### Calculated minimum direct gaps of crystals that contain potassium

The minimum direct gaps reported here for 11 crystals that contain potassium are calculated values. I obtained them with HSE06, as implemented in VASP, and list them in the table. I took the crystal structures from earlier relaxations performed with PBE. The mean atomic mass column requires no calculation, as it is determined by the formula of each crystal.

| crystal | structure | mean atomic mass (u) | minimum direct gap (eV) |
|---|---|---|---|
| KCuO | half-Heusler | 39.55 | 0.858 |
| KAgO | half-Heusler | 54.32 | 0.908 |
| KLiPbN2 | P-4m2 | 56.25 | 0.949 |
| KHgBr3 | R3c | 95.88 | 1.075 |
| RbK3Te4Se | Imm2 | 88.01 | 1.190 |
| K2PdAs2 | Cmcm | 66.89 | 1.557 |
| K2CuAs | Cmcm | 54.17 | 1.878 |
| K2CuBiI6 | Fm-3m | 111.21 | 1.977 |
| K3ScI6 | Fm-3m | 92.37 | 3.571 |
| RbKMn2F6 | Fm-3m | 34.84 | 5.392 |
| K2SiF6 | Fm-3m | 24.47 | 9.453 |

Across this set, the mean atomic mass does not follow the minimum direct gap in any clear way. I find the largest minimum direct gap for K2SiF6 (9.453 eV) and the smallest minimum direct gap for KCuO (0.858 eV).